We calculate the densities of 10 crystals of three elements with PET-OMat-S, using UPET 0.3.1, and collect the results in the table below. The mean atomic mass needs no calculation, since the formula fixes it.

```
crystal  structure  mean atomic mass (u)  density (g/cm³)
SrSi6N8       Imm2                 24.55              3.4
Cd4Se3S        R3m                 89.83              5.2
HfSi2C3     P6_3mc                 45.12              6.1
Ce3ZrO8       C2/c                 53.30              6.7
Ti3SiC2   P6_3/mmc                 32.62              4.5
LiNiO2      P4/mmm                 24.41              4.8
YIr2Si2     I4/mmm                105.90             10.6
Cd4Se3S     P4/mmm                 89.83              6.5
ZrHfSe4       R-3m                 97.60              7.3
B3BiAs2       P3m1                 65.21              6.6
```

As a rule, where the mean atomic mass is higher, the density is higher too. The tendency does not hold for Cd4Se3S (R3m) and Ce3ZrO8. With 89.83 u against 53.30 u, Cd4Se3S (R3m) has the higher mean atomic mass, yet its density (5.2 g/cm³) is lower than that of Ce3ZrO8 (6.7 g/cm³). Cd4Se3S (R3m) is less dense than Ce3ZrO8 even though its atoms are heavier. The reason is that they take up more room: 28.929 Å³ per atom against 13.295 Å³.